For 17 crystals of space group Cmmm, the density and mean nearest-neighbour distance below were calculated with PBEsol in Quantum ESPRESSO 7.5. The mean atomic mass follows directly from the formula and is not a calculated value.

```
crystal     density (g/cm³)  mean atomic mass (u)  mean nearest-neighbour distance (Å)
Mg5ZnS6                3.07                  31.6                                 2.56
Cr2MoO9                3.59                  28.7                                 1.80
TiSO                   3.81                  32.0                                 2.09
W2MoS6O3               4.31                  58.7                                 2.11
CrNiF4                 4.51                  31.1                                 1.97
AlWS4                  5.05                  56.5                                 2.34
SiGe3O8                5.76                  31.2                                 1.83
Mn2AlB2                5.96                  31.7                                 1.99
ZrTiN2                 6.55                  41.8                                 2.15
AlFeCo2                7.46                  50.2                                 2.42
SnPb7Se4S4             7.81                 125.8                                 2.97
Ta2PdO6                8.81                  62.7                                 1.97
NiCu                   9.38                  61.1                                 2.42
AlRe2B2               13.31                  84.2                                 2.11
FeNiPt2               16.04                 126.2                                 2.62
TaNbW4                17.23                 168.2                                 2.72
AgW3                  17.23                 164.8                                 2.71
```

The mean nearest-neighbour distance ranges from 1.80 Å for Cr2MoO9 to 2.97 Å for SnPb7Se4S4. As a tendency, the mean atomic mass is higher where the mean nearest-neighbour distance is larger. The tendency does not hold for Mg5ZnS6 against Ta2PdO6. With a mean nearest-neighbour distance of 2.56 Å against 1.97 Å, Mg5ZnS6 still has a mean atomic mass of 31.6 u, which is lower than the 62.7 u of Ta2PdO6. The tendency fails for AlFeCo2 and AlRe2B2 too. With 2.42 Å against 2.11 Å, the mean nearest-neighbour distance of AlFeCo2 is larger, yet its mean atomic mass, 50.2 u, is lower than the 84.2 u found for AlRe2B2.